Results for crystals of space group P-3m1: density and density of states near the Fermi level

The table lists density and density of states near the Fermi level for 15 crystals of space group P-3m1, calculated with PBE in VASP.

| crystal | density (g/cm³) | DOS within 0.2 eV of the Fermi level (states/eV per atom) |
|---|---|---|
| Ti2AlN3 | 4.9 | 0.268 |
| ZrCrN2 | 6.6 | 0.317 |
| Hf2TiN3 | 11.2 | 0.349 |
| Co2NiGe6 | 7.3 | 0.359 |
| TiAl2PbO6 | 5.8 | 0.410 |
| In2CuSn | 7.2 | 0.433 |
| LaAl2Pb2 | 7.0 | 0.476 |
| MnNiTe2 | 7.5 | 0.532 |
| MnCo2RuPb2 | 11.9 | 0.551 |
| Fe2Si | 7.2 | 0.580 |
| ZnCu2SnO4 | 5.7 | 0.632 |
| Nb2VCN2 | 7.4 | 0.644 |
| ZrHfIn2Si2 | 7.9 | 0.743 |
| Cu2Ru3 | 9.9 | 1.442 |
| CaLa2Ti | 4.7 | 1.508 |

The largest value of density of states near the Fermi level is found for CaLa2Ti, the smallest for Ti2AlN3. The two values are 1.508 states/eV per atom and 0.268 states/eV per atom. No clear relation between density and density of states near the Fermi level is seen in this table.